Crystals that contain zinc: calculated density and mean nearest-neighbour distance

We calculated the density and mean nearest-neighbour distance of 11 crystals that contain zinc using PET-OMat-S as implemented in UPET, and the results are collected in the following table. The column of mean atomic masses is derived from the formulas and is not a result of the calculations.

```
crystal	structure	mean atomic mass (u)	density (g/cm³)	mean nearest-neighbour distance (Å)
ZnAg6Si	Pmm2	93	9.0	2.7923
ZnFeSb2	P-3m1	91	7.7	2.5975
CeZnAgAs2	P3m1	93	6.9	2.7059
MgZnNi2	Heusler	52	6.7	2.5539
Zn3Cd2O5	I-4m2	50	5.9	2.0734
ScZn2Se3F	P-6m2	62	5.7	2.5316
ZrZn4Si2GeN8	P1	37	5.3	1.8685
Zn2GeSbP	P4mm	71	5.3	2.6832
MnZnSe2	R3m	70	4.7	2.5034
ZnIn2SnP4	I-42m	67	4.5	2.4746
ZnSnP2	I-42d	62	4.4	2.4377
```

The mean nearest-neighbour distance is largest for ZnAg6Si (2.7923 Å) and smallest for ZrZn4Si2GeN8 (1.8685 Å). In general, a higher mean atomic mass goes along with a larger mean nearest-neighbour distance in this set. This trend does not hold for every pair, however. Of ZnIn2SnP4 and MgZnNi2, ZnIn2SnP4 has the higher mean atomic mass (67 u against 52 u), yet its mean nearest-neighbour distance (2.4746 Å) is smaller than that of MgZnNi2 (2.5539 Å).